## Table of density of states near the Fermi level, outward shift of the neighbours and maximum shift of a host atom for tantalum vacancies

Unnamed-code calculations with r2SCAN supplied the density of states near the Fermi level, outward shift of the neighbours and maximum shift of a host atom of the 18 tantalum vacancies tabulated below.

| crystal | crystal structure | defect | DOS within 0.4 eV of the Fermi level (states/eV per atom) | mean outward shift of neighbours (Å) | max. shift of a host atom (Å) |
|---|---|---|---|---|---|
| TiTaAl2 | P4/mmm | Ta vacancy, cell of 31 atoms | 0.582 | 0.0 | 0.018 |
| Ta2AsP | Imm2 | Ta vacancy (next to 4 As and 2 P), cell of 35 atoms | 0.333 | −0.1 | 0.072 |
| TiTaNb2C4 | P2/m | Ta vacancy, cell of 31 atoms | 0.264 | 0.1 | 0.094 |
| Ta3NbC4 | Cmmm | Ta vacancy (site 1 of 2), cell of 31 atoms | 0.291 | 0.0 | 0.097 |
| TaNb2C3 | P2/m | Ta vacancy, cell of 23 atoms | 0.299 | 0.1 | 0.099 |
| Ta3Nb2C5 | R-3m | Ta vacancy (site 2 of 2), cell of 39 atoms | 0.298 | 0.1 | 0.104 |
| Ta3WMo2 | Amm2 | Ta vacancy (next to 2 Mo, 4 Ta and 2 W), cell of 35 atoms | 0.717 | −0.1 | 0.107 |
| Ta5Si3 | P6_3/mcm | Ta vacancy (8-fold site), cell of 31 atoms | 0.605 | −0.1 | 0.115 |
| TaNbW2 | P2/m | Ta vacancy, cell of 31 atoms | 0.684 | −0.1 | 0.120 |
| TaWSi4 | Cmmm | Ta vacancy, cell of 35 atoms | 0.267 | −0.1 | 0.124 |
| HfTa2C3 | Immm | Ta vacancy, cell of 29 atoms | 0.218 | 0.1 | 0.133 |
| Zr2TaGe2 | P4/mbm | Ta vacancy, cell of 39 atoms | 0.483 | 0.0 | 0.151 |
| Sc5Ta5Ge6 | Pm | Ta vacancy (site 1 of 4), cell of 31 atoms | 0.565 | −0.1 | 0.162 |
| Ta2VN3 | P3 | Ta vacancy (site 4 of 4), cell of 35 atoms | 0.245 | 0.1 | 0.178 |
| TiTaSi4 | F222 | Ta vacancy, cell of 47 atoms | 0.290 | −0.1 | 0.208 |
| Ta2Ag | Cmmm | Ta vacancy (14-fold site), cell of 35 atoms | 0.849 | −0.1 | 0.270 |
| BaSrTa2O6 | P4/mmm | Ta vacancy, cell of 29 atoms | 0.105 | 0.2 | 0.363 |
| Ba2NaTa3O9 | P-3m1 | Ta vacancy (site 1 of 2), cell of 29 atoms | 0.413 | 0.2 | 0.674 |

Across these crystals, outward shifts of the neighbours and maximum shifts of a host atom vary without evident connection.